Crystals that contain selenium and their calculated band gap and density

The table below collects the band gap and density of 14 crystals that contain selenium, all of which were calculated at the HSE06 level with the unnamed code.

```
crystal       structure  band gap (eV)  density (g/cm³)
ZnSe             P6_222          1.637            5.744
GeSnSe4             I-4          2.463            4.525
Li2HgSiSe4         Aem2          2.679            4.746
Hg3PbSe4          P-43m          0.777            7.301
Al4CoAs4Se          R3m          1.513            3.954
Cu4SeC4S3N4         R3m          3.404            2.984
CdCu2SnSeS3          Cm          1.078            4.963
MgAg2GeSe2S2       Fmm2          1.431            4.572
Bi2SeO2          I4/mmm          1.131            9.552
Li2ZnSiSe2S2         C2          3.299            3.293
Sc2Se3             Pnma          0.920            5.149
ZnCd5Se6             C2          0.886            6.141
Cu2Se             Pn-3m          2.837            4.745
ZnAu2SnSe3S          Cm          0.500            6.944
```

In most of these crystals a higher density is matched by a smaller band gap, although this holds as a tendency rather than a rule. One pair that goes against it is Li2HgSiSe4 and Al4CoAs4Se. Although Li2HgSiSe4 has the higher density, 4.746 g/cm³ compared with 3.954 g/cm³, its band gap of 2.679 eV is larger than the 1.513 eV of Al4CoAs4Se. At one end of the range of densities stands Bi2SeO2 with 9.552 g/cm³, at the other Cu4SeC4S3N4 with 2.984 g/cm³.